# Point defects in crystals that contain silicon: defect formation energy, outward shift of the neighbours and maximum shift of a host atom

For each of 10 point defects in crystals that contain silicon, the table gives defect formation energy, outward shift of the neighbours and maximum shift of a host atom. These are r2SCAN results obtained with the unnamed code.

\begin{tabular}{lrrrrr}
\hline
crystal & crystal structure & defect & defect formation energy (eV) & mean outward shift of neighbours (Å) & max. shift of a host atom (Å) \\
\hline
SiGe2Pb & Cm & Pb vacancy (site 2 of 2), cell of 31 atoms & 2.04 & -0.5 & 0.6 \\
Si9GeC4 & Cm & C-on-Si antisite (site 9 of 9), cell of 42 atoms & 0.80 & -0.3 & 0.3 \\
Si9C & R3m & Si vacancy (site 6 of 9), cell of 39 atoms & 3.24 & -0.3 & 1.0 \\
SiSn & Imm2 & Si-on-Sn antisite (site 2 of 3), cell of 30 atoms & 0.30 & -0.2 & 0.2 \\
RuWSi & P-62m & Si vacancy (9-fold site), cell of 26 atoms & 2.89 & -0.1 & 0.4 \\
CoNi3Si8 & R-3m & Ni vacancy (site 1 of 2), cell of 35 atoms & 2.81 & -0.1 & 0.1 \\
TiCoSi & P-62m & Co-on-Si antisite (next to 6 Co and 3 Ti), cell of 27 atoms & 2.24 & -0.1 & 0.3 \\
SiGe3O8 & P2/m & O vacancy (site 4 of 4), cell of 47 atoms & 4.95 & 0.0 & 0.2 \\
TaSiAs & P4/nmm & Si-on-Ta antisite, cell of 24 atoms & 4.74 & 0.0 & 0.1 \\
Ti3MoSi2C6 & C2 & Si vacancy, cell of 35 atoms & 3.37 & 0.3 & 0.4 \\
\hline
\end{tabular}

Outward shift of the neighbours ranges from -0.5 Å for the Pb vacancy in SiGe2Pb to 0.3 Å for the Si vacancy in Ti3MoSi2C6. Defect formation energy and outward shift of the neighbours tend to rise together: where defect formation energy is higher, outward shift of the neighbours is mostly larger. Compare the Si vacancy in Si9C and the Co-on-Si antisite in TiCoSi: defect formation energy 3.24 eV against 2.24 eV, outward shift of the neighbours -0.3 Å against -0.1 Å. Here the higher defect formation energy comes with an outward shift of the neighbours that is smaller. The mean outward shift of the neighbours is -0.3 Å among the 3 crystals that contain germanium and -0.1 Å among the others.

Neutral defects only. The reference for exchanged atoms is the pure elements.